We calculated the band gap, density and volume per atom of 11 crystals that contain sulfur with r2SCAN. The calculations were run in the unnamed plane-wave code. The results are in the table.

```
crystal        structure  band gap (eV)  density (g/cm³)  volume per atom (Å³)
TaS2                Pa-3          0.000              7.3                  18.6
HgSnPb2S4           P2/m          0.000              7.3                  24.6
CrReS6              P4/m          0.000              4.6                  19.3
In2FeS4           spinel          0.000              4.6                  21.4
ZrS2              Pca2_1          1.261              4.3                  20.2
ZrSnS4              Imma          0.671              3.9                  23.9
Ti3MoS8             Cmmm          0.000              3.5                  19.4
Ca3Zn2CdSe3S3       P31m          2.049              3.5                  27.9
Ga2S3             I4_1md          3.096              3.2                  24.4
Mg2TeS                Cm          2.546              3.1                  27.7
Na2GaInS4            I-4          2.837              3.0                  24.6
```

There is a trend in the table. Crystals with a higher density tend to have a smaller band gap. ZrS2 does not fit the trend when compared with Ti3MoS8. It has the higher density of the two (4.3 g/cm³ and 3.5 g/cm³). However, its band gap is larger (1.261 eV and 0.000 eV).

We cannot tell from these calculations whether every crystal here can be made. Some are only on paper.